# Effective hole mass and minimum direct gap of crystals of three elements

In this section we look at 12 crystals of three elements, whose effective hole mass and minimum direct gap were calculated with rev-vdW-DF2 in CP2K and are given in the table below. Before these calculations were made, the crystal structures had been relaxed with a different method, PBE+D3(BJ). Unlike the other columns, the mean atomic mass is not calculated but simply read off from the formula.

\begin{tabular}{lrrrr}
\hline
crystal & structure & hole mass (mₑ) & mean atomic mass (u) & minimum direct gap (eV) \\
\hline
WSeS & P6\_3mc & 0.7 & 98.29 & 1.7 \\
W4SeS7 & Pm & 0.6 & 86.56 & 1.4 \\
Mo5Te3Se7 & Cm & 1.0 & 94.36 & 1.2 \\
ZrSeS & P3m1 & 0.3 & 67.42 & 1.2 \\
Ga3InS4 & P3m1 & 0.3 & 56.53 & 1.0 \\
W4Te3Se5 & Cm & 0.9 & 126.08 & 1.0 \\
HfPtS4 & P2/m & 0.6 & 83.64 & 0.9 \\
Sn3Se5S & P3m1 & 0.6 & 87.01 & 0.8 \\
GaInS2 & R3m & 0.3 & 62.17 & 0.7 \\
Hf5Se4S6 & Cm & 0.5 & 93.38 & 0.7 \\
AlB7As8 & P-6m2 & 0.4 & 43.88 & 0.6 \\
ZnSnSe2 & R3m & 0.2 & 85.51 & 0.5 \\
\hline
\end{tabular}

Of the crystals in the table, Mo5Te3Se7 has the largest effective hole mass, 1.0 mₑ, and ZnSnSe2 the smallest, 0.2 mₑ. In most cases, a crystal with a larger effective hole mass also has a higher mean atomic mass, though this should be read as a tendency rather than a strict rule.

The tendency does not hold for AlB7As8 and ZnSnSe2. With a larger effective hole mass (0.4 mₑ against 0.2 mₑ), AlB7As8 still has a lower mean atomic mass (43.88 u against 85.51 u). The crystals W4SeS7 and Hf5Se4S6 also go against the tendency. With 0.6 mₑ against 0.5 mₑ, W4SeS7 has the larger effective hole mass of the two, but its mean atomic mass (86.56 u) is lower than the 93.38 u of Hf5Se4S6. If we separate out the 3 crystals that contain tungsten, their mean effective hole mass comes to 0.7 mₑ, compared with 0.5 mₑ for the others.